**Volume per atom and density of crystals that contain arsenic**

For 10 crystals that contain arsenic, the table gives the volume per atom and density. These values come from calculations with PET-OMAD-S, carried out in UPET 0.3.1. The column for mean atomic mass is determined by the formula alone, not by the calculations.

| crystal | structure | volume per atom (Å³) | density (g/cm³) | mean atomic mass (u) |
|---|---|---|---|---|
| Ga4AsN3 | P3m1 | 13.7 | 6.0 | 49.5 |
| Al4SbAs3 | R3m | 24.4 | 3.9 | 56.8 |
| AlIn3As2N2 | Pm | 18.9 | 6.0 | 68.7 |
| AlGa7As8 | Cm | 22.7 | 5.1 | 69.7 |
| Cd4Ge4As3P5 | Cm | 23.8 | 4.9 | 70.0 |
| Ga4SbAs2P | R3m | 23.4 | 5.2 | 72.7 |
| AlIn3As2P2 | Pmm2 | 25.4 | 4.8 | 72.9 |
| Al3Ga3Sb4As2 | Cm | 26.8 | 4.8 | 77.2 |
| Ga4Sb3As | P3m1 | 27.0 | 5.5 | 89.9 |
| Tl3AsSe3 | R3m | 27.8 | 7.9 | 132.1 |

- On the whole, crystals with a larger volume per atom also have a higher mean atomic mass, though the pattern is not without exceptions.
- The tendency does not always hold. For Al4SbAs3 the volume per atom is 24.4 Å³, for AlGa7As8 it is 22.7 Å³. The mean atomic mass of Al4SbAs3 is 56.8 u, which is lower than the 69.7 u of AlGa7As8.
- No crystal in the table exceeds Tl3AsSe3 in volume per atom, which reaches 27.8 Å³ there, and none falls below Ga4AsN3, at 13.7 Å³.

These results say nothing about whether every crystal here can be made, and some of them exist only on paper.